### A table of maximum atomic spin moment and substitution energy for point defects in crystals that contain aluminium

Collected here are 7 point defects in crystals that contain aluminium together with their maximum atomic spin moment and substitution energy, as calculated in GPAW with PBEsol.

```json
[
  {"crystal": "AlFe2O4", "crystal structure": "spinel", "defect": "Ti-doped, cell of 28 atoms", "max. spin moment of an atom (μB)": 3.7, "substitution energy (eV)": -0.74},
  {"crystal": "AlFeBi2O6", "crystal structure": "R3", "defect": "Sn-doped, cell of 40 atoms", "max. spin moment of an atom (μB)": 3.8, "substitution energy (eV)": -0.04},
  {"crystal": "Ti3AlCo4", "crystal structure": "Im-3m", "defect": "Ge-doped, cell of 32 atoms", "max. spin moment of an atom (μB)": 0.6, "substitution energy (eV)": 0.57},
  {"crystal": "V3Al", "crystal structure": "Pm-3n", "defect": "Zn-doped, cell of 32 atoms", "max. spin moment of an atom (μB)": 0.0, "substitution energy (eV)": 0.60},
  {"crystal": "Al5CoW2", "crystal structure": "P4/mmm", "defect": "Cd-doped, cell of 32 atoms", "max. spin moment of an atom (μB)": 1.3, "substitution energy (eV)": 1.23},
  {"crystal": "Al3InO6", "crystal structure": "R3", "defect": "Sn-doped, cell of 40 atoms", "max. spin moment of an atom (μB)": 0.2, "substitution energy (eV)": 1.68},
  {"crystal": "Al2TeSe", "crystal structure": "–", "defect": "Sb-doped, sheet, cell of 36 atoms", "max. spin moment of an atom (μB)": 0.2, "substitution energy (eV)": 2.13}
]
```

- The maximum atomic spin moment and the substitution energy largely run against each other: a larger maximum atomic spin moment usually comes with a lower substitution energy.
- One exception is Sn-doped Al3InO6, which has a larger maximum atomic spin moment than Zn-doped V3Al (0.2 μB against 0.0 μB) but a higher substitution energy (1.68 eV against 0.60 eV).
- If we separate the 3 crystals that contain oxygen from the rest, their mean substitution energy is 0.30 eV, compared with 1.13 eV for the rest.
- Of the crystals in the table, Sb-doped Al2TeSe has the highest substitution energy, at 2.13 eV, while Ti-doped AlFe2O4 has the lowest, at -0.74 eV.

The defect energies are for neutral defects, with atoms exchanged with the pure elements.